Calculated values: elastic constant C11, Debye temperature and elastic constant C12 of crystals of space group P3m1

The following 13 crystals of space group P3m1 are shown with elastic constant C11, Debye temperature and elastic constant C12. The calculations used PET-MAD-S 1.6 and were run in UPET.

```
crystal        C11 (GPa)  elastic Debye temperature (K)  C12 (GPa)
GaIn2Sb2P             85                         231.34         32
Ge8Sn4Te8Se3S         74                         203.62         17
HgSnPN               115                         228.46         56
Cd2HgTe3              54                         120.50         31
Hg4SeS3               70                         147.08         46
VGe2B                145                         317.93         71
In3Au7Sn2Bi3          75                          62.76         69
In4SbAs2P             88                         231.88         40
MgCd3Se2S2            76                         215.07         45
NbVBC                470                         777.21        179
Zn2Cd3HgTe6           59                         156.22         31
Ga5InSb4As2           97                         258.35         32
Al6AsP5              148                         507.20         47
```

Of these crystals, NbVBC has the highest Debye temperature, at 777.21 K. In3Au7Sn2Bi3 has the lowest Debye temperature, at 62.76 K. Crystals with a higher elastic constant C11 mostly have a higher Debye temperature too. One exception is In3Au7Sn2Bi3 against Zn2Cd3HgTe6. In3Au7Sn2Bi3 has the higher elastic constant C11 (75 GPa against 59 GPa), but its Debye temperature is lower: 62.76 K against 156.22 K.